# Crystals that contain titanium, calculated volume per atom and density of states near the Fermi level

The table lists the volume per atom and density of states near the Fermi level of 17 crystals that contain titanium. All values were calculated with PBEsol in the unnamed code.

| crystal | volume per atom (Å³) | DOS within 0.2 eV of the Fermi level (states/eV per atom) |
|---|---|---|
| HfTiWSi6 (P2) | 14.2 | 0.3 |
| Ti2TaSi6 (C222) | 14.0 | 0.3 |
| TiTa3C4 (Cmmm) | 10.7 | 0.3 |
| Ti2TaSi4Ge2 (C222) | 14.5 | 0.3 |
| TiWC2 (R-3m) | 10.0 | 0.3 |
| TiNiBi2Se6 (R3) | 23.5 | 0.3 |
| TiSiGe (C2/c) | 14.6 | 0.4 |
| HfTi2NbN4 (P-6m2) | 10.1 | 0.4 |
| TiAlPt2 (P4mm) | 15.4 | 0.5 |
| HfTiVN3 (I4mm) | 9.9 | 0.5 |
| Ti6AlSnC2 (Fm-3m) | 14.5 | 0.7 |
| Ti4SiGe3 (Cm) | 16.7 | 0.8 |
| Ti2GaCu (P4/mmm) | 14.4 | 0.9 |
| TiNb2Ru3 (P4/mmm) | 15.0 | 0.9 |
| MgTi (WC type) | 18.6 | 1.1 |
| Ti4Co5Ni (P4/mmm) | 12.1 | 1.1 |
| TiCo2 (cubic Laves) | 11.7 | 1.4 |

The density of states near the Fermi level and the volume per atom show no clear relation in this table. Group 1: the 3 crystals that contain hafnium, mean volume per atom 11.4 Å³. Group 2: all others, mean volume per atom 14.7 Å³.